The table lists density and formation energy for 7 crystals of three elements, calculated with PBE in VASP.

\begin{tabular}{lrrr}
\hline
crystal & structure & density (g/cm³) & formation energy (eV/atom) \\
\hline
BaLiF3 & cubic perovskite & 5.1 & -3.51 \\
ScCoSi & Pnma & 5.0 & -0.84 \\
LaAlGe & I4\_1md & 5.6 & -0.72 \\
Cu3AsS4 & Pmn2\_1 & 4.4 & -0.20 \\
MnAl2Ag & P4/mmm & 6.1 & -0.18 \\
Ta3V8W & R3m & 10.5 & -0.11 \\
AgIrW2 & Pmm2 & 17.7 & 0.24 \\
\hline
\end{tabular}

In most pairs of crystals, the one with the higher formation energy also has the higher density. The tendency does not hold for Cu3AsS4 and BaLiF3. Although the formation energy of Cu3AsS4 is higher (−0.20 eV/atom compared with −3.51 eV/atom), its density of 4.4 g/cm³ is lower than the 5.1 g/cm³ of BaLiF3. The highest formation energy in the table belongs to AgIrW2 (0.24 eV/atom), the lowest to BaLiF3 (−3.51 eV/atom).